### Substitution energy and maximum gap near the Fermi level across a set of point defects in crystals that contain sulfur

The table below lists the substitution energy and maximum gap near the Fermi level of 15 point defects in crystals that contain sulfur. All values were calculated with PBEsol in VASP.

```
crystal     crystal structure                                                                defect  substitution energy (eV)  max. gap near the Fermi level (eV)
Cu2ZnSnS4               I-42m                                            Lu-doped, cell of 32 atoms                    −2.741                                 0.2
Ge6Te3SeS2                 P1                                            As-doped, cell of 24 atoms                     0.710                                 0.3
Zn3CdTeS3                P3m1                                            Se-doped, cell of 32 atoms                    −0.786                                 0.4
ScTlS2               P6_3/mmc    Hg-doped, +1% biaxial strain in the (0001) plane, cell of 32 atoms                     5.712                                 0.5
Cd2SeS                   P3m1  Hg-doped, −2.4% biaxial strain in the (0001) plane, cell of 36 atoms                     0.811                                 0.5
GaInS2                 Pmn2_1                                            Cl-doped, cell of 32 atoms                     0.435                                 0.7
Zn5HgSe3S3               P3m1                                            Mg-doped, cell of 36 atoms                    −0.957                                 0.8
Ir2SbAsS2                P2_1                                            Si-doped, cell of 24 atoms                     0.208                                 1.1
CdS               zinc blende                                            Gd-doped, cell of 32 atoms                    −2.006                                 1.1
Zn6SeS5                  P3m1                                            Br-doped, cell of 48 atoms                     1.869                                 1.5
SrSO3                  P2_1/m                                             V-doped, cell of 30 atoms                    −0.990                                 1.8
MoS2                        –                                      W-doped, sheet, cell of 36 atoms                     0.188                                 1.8
MgZnSeS                  P3m1                                            Te-doped, cell of 36 atoms                     0.707                                 1.8
ZnS                    P6_3mc                                            Al-doped, cell of 36 atoms                     1.144                                 1.9
KLaSiS4                P2_1/m                                             Y-doped, cell of 28 atoms                     0.347                                 2.5
```

It is natural to ask whether the maximum gap near the Fermi level and the substitution energy are linked. For the crystals in this table, there is no clear sign that they are. The crystal with the largest maximum gap near the Fermi level is Y-doped KLaSiS4 (2.5 eV), and the one with the smallest maximum gap near the Fermi level is Lu-doped Cu2ZnSnS4 (0.2 eV). The defects here are neutral, and their energies are given for atoms exchanged with the pure elements.